### Volume per atom and density across a set of crystals that contain gallium

We take 13 crystals that contain gallium and compare their volume per atom and density, calculated with PET-OMAD-S using UPET 0.3.1. Unlike the other columns, the mean atomic mass is fixed by the formula rather than calculated.

| crystal | structure | volume per atom (Å³) | density (g/cm³) | mean atomic mass (u) |
|---|---|---|---|---|
| NaGaSi2O6 | C2/c | 10.6 | 3.85 | 24.49 |
| AlGa2SbP4 | Amm2 | 21.0 | 4.07 | 51.51 |
| LiGaO2 | R3m | 10.8 | 4.17 | 27.17 |
| Al6GaInN8 | Pm | 11.2 | 4.26 | 28.66 |
| Ga4P3N | Amm2 | 17.7 | 4.53 | 48.23 |
| Al5Ga2InN8 | Cm | 11.3 | 4.62 | 31.33 |
| AlGaIn8As4P6 | P1 | 25.4 | 4.91 | 75.04 |
| Ga3InAs4 | P3m1 | 24.1 | 5.37 | 77.96 |
| GaInAs2 | P1 | 25.4 | 5.47 | 83.60 |
| GaCuBTe4 | I-4 | 25.1 | 6.19 | 93.50 |
| GaIn2N3 | Cmc2_1 | 14.0 | 6.75 | 56.90 |
| GaCu6Ge | Pmm2 | 12.1 | 8.99 | 65.45 |
| LiGaAuPt | F-43m | 14.9 | 13.08 | 117.18 |

Split the table: the 3 crystals that contain arsenic average 25.0 Å³ in volume per atom, the remaining ones 14.9 Å³. Crystals with a higher mean atomic mass tend to have a larger volume per atom as well, though not in every case.

Compare LiGaAuPt and AlGaIn8As4P6. The mean atomic mass of LiGaAuPt is higher (117.18 u against 75.04 u), but its volume per atom is smaller (14.9 Å³ against 25.4 Å³). GaCu6Ge and Ga4P3N likewise go against the tendency. Although GaCu6Ge has a higher mean atomic mass than Ga4P3N (65.45 u and 48.23 u), the volume per atom of GaCu6Ge is smaller (12.1 Å³ and 17.7 Å³).

Calculations of this kind cannot show whether each of these crystals can be made, and some of them exist only on paper.